Band gaps across a set of crystals that contain oxygen

The table below gives the band gaps of 9 crystals that contain oxygen, calculated with WC in GPAW. The crystal structures were relaxed beforehand with a different method, PBE. Unlike the other columns, the mean atomic mass needs no calculation, since the formula alone fixes it. As a rule, band gaps from WC are smaller than those found by measurement.

```
crystal    structure  mean atomic mass (u)  band gap (eV)
Ba2NbFeO6       Pmm2                    52           0.00
GaHgO2          Cmmm                    76           0.26
CdPdO2          Pmna                    63           0.77
ZrTiO4          Cmmm                    34           2.05
KZrTiBiO6         Cm                    48           3.01
NaNbO3           R-3                    33           4.03
TaAlO4          C2/m                    45           4.07
MgH4Cl2O2       C2/m                    15           5.41
SiCO4           F222                    17           6.25
```

- Here band gap and mean atomic mass tend to go in opposite directions: where the band gap is larger, the mean atomic mass is mostly lower.
- A counterexample is GaHgO2, which has a larger band gap than Ba2NbFeO6 (0.26 eV against 0.00 eV) and still a mean atomic mass that is higher (76 u against 52 u).
- The largest band gap in the table belongs to SiCO4, at 6.25 eV, and the smallest to Ba2NbFeO6, at 0.00 eV.